**Table of effective hole mass and effective electron mass for crystals that contain aluminium**

The table lists effective hole mass and effective electron mass for 17 crystals that contain aluminium. All values are calculated with PBEsol in VASP.

\begin{tabular}{lrrr}
\hline
crystal & structure & hole mass (mₑ) & electron mass (mₑ) \\
\hline
Al2GaInSbAs3 & P1 & 0.117 & 0.056 \\
Al2In4As3P3 & Pmm2 & 0.130 & 0.065 \\
Al6GaSb7 & I-4m2 & 0.154 & 0.143 \\
AlGa2In5P8 & Pm & 0.174 & 0.090 \\
Al3BAs2P2 & P3m1 & 0.293 & 0.159 \\
AlAgTeSe & I2\_12\_12\_1 & 0.306 & 0.114 \\
AlGa2BP4 & P3m1 & 0.309 & 0.234 \\
Al2Ga3InN6 & P1 & 0.506 & 0.199 \\
Mg2AlTlBr8 & Cmmm & 0.509 & 0.488 \\
Y2AlGa2N5 & Cm & 0.564 & 0.805 \\
Ba3Al3SiGe2H3 & R3 & 0.664 & 0.244 \\
Al4GaN5 & R3m & 0.683 & 0.378 \\
AlB2N3 & Cmc2\_1 & 0.686 & 0.457 \\
Sc2AlGaAs4 & Amm2 & 0.772 & 0.395 \\
AlGaInB5N8 & Pm & 0.988 & 0.775 \\
Na2AlGaO4 & P-3m1 & 1.282 & 0.293 \\
YScAl2N4 & Pm & 1.753 & 0.284 \\
\hline
\end{tabular}

Mostly, a crystal with a larger effective hole mass also has a larger effective electron mass. YScAl2N4 and Y2AlGa2N5 go against this. YScAl2N4 has the larger effective hole mass (1.753 mₑ against 0.564 mₑ) but a smaller effective electron mass (0.284 mₑ against 0.805 mₑ). The 6 crystals that contain nitrogen have a mean effective electron mass of 0.483 mₑ, the others 0.207 mₑ.